The 17 crystals that contain cadmium in this table are compared by volume per atom and effective hole mass. The calculations used PBE and were run in VASP.

| crystal | volume per atom (Å³) | hole mass (mₑ) |
|---|---|---|
| HfTiCd2O6 (I4/m) | 12.23 | 2.493 |
| ScInCdO4 (Imma) | 13.99 | 2.349 |
| Mg3CdO4 (P3m1) | 13.32 | 1.199 |
| MgCdSn2O4 (Pm) | 17.44 | 1.144 |
| Al2CdSe4 (spinel) | 23.54 | 0.562 |
| Ba2ZnCdSe2O2 (Pm) | 24.49 | 0.529 |
| Mg2Zn5CdSe8 (R3m) | 25.16 | 0.433 |
| MgZnCd2O4 (Cm) | 14.49 | 0.430 |
| Mg3Cd3Te5Se (Cm) | 34.15 | 0.396 |
| Zn2Cd2HgS5 (Cm) | 23.70 | 0.273 |
| ZnCd4HgS6 (Cm) | 25.16 | 0.256 |
| ZnCdSe2 (P3m1) | 26.65 | 0.198 |
| ZnCdSe2 (P-4m2) | 26.56 | 0.171 |
| BaCd2P2 (P-3m1) | 26.23 | 0.169 |
| Zn2Cd2HgSe3S2 (Cm) | 25.76 | 0.152 |
| Mg2Cd2HgTe5 (P3m1) | 35.71 | 0.147 |
| Cd5Te3Se2 (Cm) | 33.54 | 0.121 |

No crystal in the table exceeds the effective hole mass of HfTiCd2O6, which is 2.493 mₑ, and none falls below that of Cd5Te3Se2, which is 0.121 mₑ. Sorted by volume per atom, the crystals fall roughly into the reverse order by effective hole mass. A larger volume per atom usually comes with a smaller effective hole mass.

The tendency does not hold for Mg3Cd3Te5Se and Zn2Cd2HgSe3S2. The volume per atom of Mg3Cd3Te5Se, 34.15 Å³, is larger than that of Zn2Cd2HgSe3S2, 25.76 Å³, but its effective hole mass, 0.396 mₑ, is larger than the 0.152 mₑ of Zn2Cd2HgSe3S2. Another exception is Mg2Zn5CdSe8. Its volume per atom of 25.16 Å³ is larger than the 23.70 Å³ of Zn2Cd2HgS5, yet its effective hole mass, 0.433 mₑ, is larger than that of Zn2Cd2HgS5 (0.273 mₑ). The mean effective hole mass is 1.357 mₑ for the 6 crystals that contain oxygen and 0.262 mₑ for all others.

These calculations say nothing about whether each crystal can be made. Some of the crystals exist only on paper.